For 16 crystals of four elements, we collect here the density and mean nearest-neighbour distance as obtained from PBE calculations carried out in Quantum ESPRESSO 7.5. The mean atomic mass is not a result of the calculations but follows directly from the chemical formula.

\begin{tabular}{lrrr}
\hline
crystal & density (g/cm³) & mean nearest-neighbour distance (Å) & mean atomic mass (u) \\
\hline
Ca2ZrTiO6 (Pmm2) & 3.807 & 2.00 & 31.52 \\
LaSc2AlN4 (P2/m) & 5.015 & 2.20 & 38.98 \\
Sc3Ga3WO12 (R3) & 5.641 & 1.95 & 37.89 \\
Hf2TiSnO8 (P2) & 6.594 & 2.02 & 54.30 \\
LiScN2O7 (C2) & 2.826 & 1.48 & 17.45 \\
AlGaSbP (P3m1) & 4.111 & 2.48 & 62.36 \\
La2GaInO6 (R-3) & 6.971 & 2.10 & 55.84 \\
ZnAlGaO4 (R3m) & 5.021 & 1.95 & 32.30 \\
Cs2Sc2SO3 (R-3m) & 3.277 & 2.46 & 54.47 \\
TaMoSi2Ge2 (I4\_1md) & 8.798 & 2.69 & 79.72 \\
YScAl2O6 (P-3m1) & 4.165 & 1.94 & 28.38 \\
YScIn2N4 (Pmm2) & 6.665 & 2.32 & 52.44 \\
ZrInCoAu (P4mm) & 10.554 & 2.79 & 115.49 \\
V3Al3Bi2Sb (C2) & 7.839 & 2.78 & 85.94 \\
NaZnHCl2 (Pmmm) & 2.994 & 2.34 & 32.06 \\
VGaPb2O6 (P4/mmm) & 8.679 & 2.07 & 63.11 \\
\hline
\end{tabular}

A higher mean atomic mass generally goes along with a larger mean nearest-neighbour distance in this set. Not every pair follows this pattern. Although Hf2TiSnO8 has a higher mean atomic mass than NaZnHCl2, 54.30 u versus 32.06 u, its mean nearest-neighbour distance of 2.02 Å is smaller than that of NaZnHCl2, which is 2.34 Å.